**Crystals that contain magnesium: bulk modulus, Debye temperature and Poisson's ratio**

Calculated with PBE in VASP, the bulk modulus, Debye temperature and Poisson's ratio of 14 crystals that contain magnesium are listed here. The mean atomic mass column follows directly from each formula.

| crystal | structure | bulk modulus (GPa) | elastic Debye temperature (K) | Poisson's ratio | mean atomic mass (u) |
|---|---|---|---|---|---|
| MgZn5O6 | P31m | 126.9 | 417.8 | 0.35 | 37.3 |
| Mg3HgS4 | P3m1 | 54.1 | 264.6 | 0.35 | 50.2 |
| Mg2ZnTe2S | P3m1 | 39.3 | 203.0 | 0.35 | 66.9 |
| MgAg3 | Cu3Au type | 78.0 | 235.8 | 0.34 | 87.0 |
| Mg2Cd2TeSe3 | Pmm2 | 41.9 | 196.6 | 0.34 | 79.7 |
| MgCdHg2Te3S | Pm | 36.7 | 154.4 | 0.34 | 119.1 |
| LiMgOs2O6 | R32 | 188.6 | 457.0 | 0.33 | 50.8 |
| Mg4SnPbO8 | F-43m | 132.9 | 478.8 | 0.31 | 39.4 |
| MgZrO3 | R-3 | 143.9 | 570.5 | 0.29 | 32.7 |
| MgCuP | Pnma | 94.1 | 444.9 | 0.28 | 39.6 |
| MgZn2Se2S | P-3m1 | 71.3 | 334.3 | 0.28 | 57.5 |
| MgGeO3 | C2/m | 114.1 | 584.8 | 0.25 | 29.0 |
| Mg4TiN4 | P-43m | 126.9 | 730.6 | 0.24 | 22.3 |
| Mg8SiGe3 | Pm-3m | 51.7 | 464.2 | 0.17 | 36.7 |

Crystals with a higher Debye temperature mostly have a lower Poisson's ratio. The tendency fails for MgZn5O6 and MgAg3: Debye temperature 417.8 K against 235.8 K, Poisson's ratio 0.35 against 0.34. The crystal with the higher Debye temperature, MgZn5O6, has the higher Poisson's ratio.

The 3 crystals that contain tellurium have a mean Poisson's ratio of 0.34, the others one of 0.29. With Debye temperature 457.0 K for LiMgOs2O6 and 464.2 K for Mg8SiGe3, the two are close, yet their Poisson's ratios differ clearly: 0.33 against 0.17.

Whether every crystal here can actually be made is not shown by calculations of this kind. Some exist only on paper.